Here we look at 13 crystals of space group P4/mmm. Their degree of spin polarisation near the Fermi level, volume per atom, net spin moment per atom and density of states near the Fermi level, given in the table, come from calculations with PBEsol carried out in VASP.

```
crystal    degree of spin polarisation (%)  volume per atom (Å³)  net moment per atom (μB)  DOS within 0.2 eV of the Fermi level (states/eV per atom)
Ba2CeMoS6                            31.97                 25.12                     0.141                                                      0.423
BaTi2Sb2S                            25.21                 23.76                     0.284                                                      0.909
Mn6NiPt                               9.09                 10.97                     0.297                                                      1.263
ZrVSe4                               55.00                 21.17                     0.323                                                      0.446
La2VFeO6                              4.49                 11.22                     0.341                                                      0.488
Co2IrRu                               0.05                 11.95                     0.423                                                      1.267
CoMo3                                15.38                 14.19                     0.438                                                      1.179
MnGa2Cu                              18.11                 12.93                     0.594                                                      0.390
BaMnSO2                              53.78                 14.99                     0.648                                                      0.557
Nd2FeRhO6                            65.81                 11.39                     0.978                                                      1.861
Co7W                                 55.96                 10.83                     0.996                                                      0.952
FeCoNi6                              76.22                 10.50                     1.037                                                      1.288
Fe2CoNi5                             52.40                 10.58                     1.275                                                      0.649
```

There is a general tendency for the net spin moment per atom to be smaller in crystals whose volume per atom is larger, even if not every pair follows it. BaMnSO2 and Mn6NiPt go against this tendency. BaMnSO2 has the larger volume per atom (14.99 Å³ against 10.97 Å³), yet its net spin moment per atom is larger: 0.648 μB against 0.297 μB. A second exception appears when MnGa2Cu is compared with La2VFeO6. MnGa2Cu has the larger volume per atom (12.93 Å³ against 11.22 Å³), yet its net spin moment per atom of 0.594 μB is larger than the 0.341 μB found for La2VFeO6. Although the volume per atom of La2VFeO6 (11.22 Å³) is close to that of Nd2FeRhO6 (11.39 Å³), the two crystals differ clearly in net spin moment per atom, with 0.341 μB and 0.978 μB. Of all the crystals in the table, Ba2CeMoS6 has the largest volume per atom, 25.12 Å³, and FeCoNi6 the smallest, 10.50 Å³.

Calculations of this kind do not show whether all of these crystals can actually be made, and some of them exist only on paper.